### Films that contain gallium: surface energy, band gap and electron affinity

For 17 films that contain gallium we calculated the surface energy, band gap and electron affinity with PBEsol in Quantum ESPRESSO 7.5. The values are set out in the following table.

| crystal | crystal structure | film | surface energy (J/m²) | band gap (eV) | electron affinity (eV) |
|---|---|---|---|---|---|
| Cs2Ga2Br3Cl3(110) | Fmm2 | 11.3 Å | 0.2 | 0.844 | 4.681 |
| Ga2PN(11-20) | R3m | 3.5 Å | 0.5 | 2.388 | 3.355 |
| Ga4InAs2P3(11-20) | R3m | 4.0 Å | 0.6 | 1.662 | 3.751 |
| Al4GaSb3P2(11-20) | R3m | 8.3 Å | 0.6 | 0.751 | 4.273 |
| Ga5SbAs4(11-20) | R3m | 8.1 Å | 0.6 | 0.814 | 4.039 |
| GaIn2As3(100) | I-4m2 | 6.3 Å | 0.6 | 0.212 | 4.655 |
| AlGa2In2As5(100) | Imm2 | 8.2 Å | 0.6 | 0.882 | 4.049 |
| GaIn2As2P(11-20) | P3m1 | 6.2 Å | 0.6 | 0.372 | 4.671 |
| Al2GaIn3As3P3(010) | Cm | 18.4 Å | 0.8 | 0.998 | 4.193 |
| Ga2In3P5(100) | I-4m2 | 6.0 Å | 0.8 | 0.308 | 4.842 |
| Ga2InP3(010) | Imm2 | 17.7 Å | 0.8 | 0.783 | 4.476 |
| Al2Ga3AsP4(010) | Cm | 5.8 Å | 0.9 | 0.321 | 5.125 |
| GaIn2N3(11-20) | P3m1 | 5.1 Å | 1.5 | 0.576 | 4.580 |
| Ga5InN6(10-10) | P31m | 14.6 Å | 1.8 | 1.458 | 4.568 |
| Li2AlGaO4(010) | C2/m | 4.3 Å | 2.0 | 2.050 | 3.321 |
| GaB2N3(100) | Imm2 | 4.1 Å | 2.1 | 0.969 | 4.719 |
| Al2GaN3(010) | Imm2 | 18.7 Å | 2.4 | 2.378 | 3.312 |

The data suggest that the electron affinity is generally smaller for crystals with a larger band gap. This does not hold for every pair. Ga5InN6(10-10) has the larger band gap (1.458 eV against 0.814 eV for Ga5SbAs4(11-20)), yet its electron affinity is larger: 4.568 eV against 4.039 eV. Another departure from the trend is seen with GaB2N3(100) and Al4GaSb3P2(11-20). The band gap of GaB2N3(100) is larger than that of Al4GaSb3P2(11-20) (0.969 eV against 0.751 eV), but the electron affinity of GaB2N3(100) is larger, at 4.719 eV compared with 4.273 eV. At the top of the range for electron affinity is Al2Ga3AsP4(010), with 5.125 eV. At the bottom is Al2GaN3(010), with 3.312 eV.